The density, mean nearest-neighbour distance and band gap of 10 crystals of space group P3 that contain oxygen have been calculated with r2SCAN, using the unnamed plane-wave code. The results are collected in the following table.

| crystal | density (g/cm³) | mean nearest-neighbour distance (Å) | band gap (eV) |
|---|---|---|---|
| Ba2GaIn3O8 | 5.26 | 2.0775 | 2.13 |
| AlGaI6O18 | 5.05 | 1.8242 | 3.97 |
| K4TaSbO6 | 4.48 | 2.1770 | 3.52 |
| Ba2Al3InO8 | 4.47 | 1.9247 | 3.45 |
| Ba2ScAl3O8 | 3.98 | 1.9213 | 4.26 |
| SrAlGaGe2O8 | 3.93 | 1.8002 | 4.07 |
| K4NbSbO6 | 3.73 | 2.1682 | 3.26 |
| Na6SO5 | 2.51 | 1.9482 | 1.88 |
| Si3GeO8 | 2.45 | 1.6176 | 5.51 |
| Na3S2O | 2.16 | 2.0814 | 1.55 |

A tendency is seen for the band gap to fall as the mean nearest-neighbour distance rises: a larger mean nearest-neighbour distance mostly goes with a smaller band gap. An exception is found in K4TaSbO6 and Na6SO5: the mean nearest-neighbour distance of K4TaSbO6 is larger (2.1770 Å against 1.9482 Å), yet its band gap is larger (3.52 eV against 1.88 eV).

These calculations do not establish that all of the crystals can be made. Some of them exist only on paper.